The table summarizes mBJ results from VASP for the effective hole mass, effective electron mass and band gap of 8 crystals that contain germanium. The crystal structures had been relaxed beforehand with PBEsol.

```
crystal      structure  hole mass (mₑ)  electron mass (mₑ)  band gap (eV)
Ge4SnTe2Se3        R3m             0.1               0.400          0.432
SiGeAs2O          P2_1             0.6               0.372          1.220
ZnGeN2            R-3m             0.7               0.370          2.244
Si2GeSn3N8        Imm2             0.9               0.225          1.910
Mg2GeO4         spinel             1.1               0.428          5.504
Zn2GeO4         spinel             1.5               0.344          3.510
SiGeSn2O8         Cmm2             1.9               0.303          3.074
HfZn2GeO6           R3             3.5               0.400          5.013
```

Among these crystals, HfZn2GeO6 has the largest effective hole mass at 3.5 mₑ, while Ge4SnTe2Se3 has the smallest at 0.1 mₑ. The band gap and the effective hole mass tend to rise together, with a larger band gap generally accompanied by a larger effective hole mass. Still, there are departures from the trend, such as Mg2GeO4 and SiGeSn2O8. Here Mg2GeO4 has the larger band gap, at 5.504 eV against 3.074 eV, while its effective hole mass is smaller, at 1.1 mₑ against 1.9 mₑ. On average, the effective hole mass comes to 1.7 mₑ for the 5 crystals that contain oxygen and to 0.6 mₑ for the others.

Calculations of this kind do not tell us whether all of these crystals can actually be made, and some of them exist only on paper.